Crystals of space group R-3m: calculated elastic constant C33, bulk modulus, longitudinal speed of sound and Young's modulus

This table summarises the elastic constant C33, bulk modulus, longitudinal speed of sound and Young's modulus of 7 crystals of space group R-3m. Each value comes from a PET-OMat-S calculation run in UPET.

```
crystal  C33 (GPa)  bulk modulus (GPa)  longitudinal speed of sound (km/s)  Young's modulus (GPa)
ZrTi4N5        434              262.62                                 8.9                    374
HfNbGe2        168              132.17                                 4.5                    104
RbNbN2         220              118.22                                 6.2                    190
PtSnO2         278              110.69                                 3.8                     58
Al4CuRu        163              104.84                                 5.7                     84
LiAsSe2         69               43.13                                 4.1                     68
BaAlAg2         62               40.33                                 3.3                     43
```

On the whole, the longitudinal speed of sound tends to rise with the Young's modulus. HfNbGe2 and Al4CuRu go against this tendency. HfNbGe2 has the higher Young's modulus (104 GPa against 84 GPa), yet its longitudinal speed of sound is lower (4.5 km/s against 5.7 km/s). Of the crystals listed, ZrTi4N5 has the highest Young's modulus (374 GPa) and BaAlAg2 the lowest (43 GPa).